### Lattice parameter a and band gap across crystals of space group P4/nmm

For 7 crystals of space group P4/nmm we have calculated the lattice parameter a and band gap with PBE+D3(BJ), and the runs were done in CP2K 2026.2. The results are tabulated below. The mean atomic mass is not a calculated result. It follows directly from the formula. Band gaps calculated with PBE+D3(BJ) are usually smaller than measured ones.

\begin{tabular}{lrrr}
\hline
crystal & a (Å) & mean atomic mass (u) & band gap (eV) \\
\hline
PbBrF & 4.23 & 102.03 & 2.60 \\
BaIF & 4.69 & 94.41 & 4.39 \\
BiClO & 3.95 & 86.81 & 2.52 \\
As2Te2O & 3.89 & 84.21 & 0.00 \\
BaBrF & 4.55 & 78.74 & 5.23 \\
CuSe & 3.73 & 71.26 & 0.00 \\
BaClF & 4.40 & 63.93 & 5.40 \\
\hline
\end{tabular}

By and large, the lattice parameter a rises with the band gap. Crystals whose band gap is larger tend to have a lattice parameter a that is larger. It does not hold for BaClF against BaIF: band gap 5.40 eV against 4.39 eV, but lattice parameter a 4.40 Å against 4.69 Å, so the lattice parameter a of BaClF is smaller. Taking only the 3 crystals that contain barium gives a mean band gap of 5.01 eV. The rest of the table gives 1.28 eV. In the series BaClF 5.40 eV, BaBrF 5.23 eV, BaIF 4.39 eV, only one element is swapped for the next one down its group, and the band gap decreases at every step.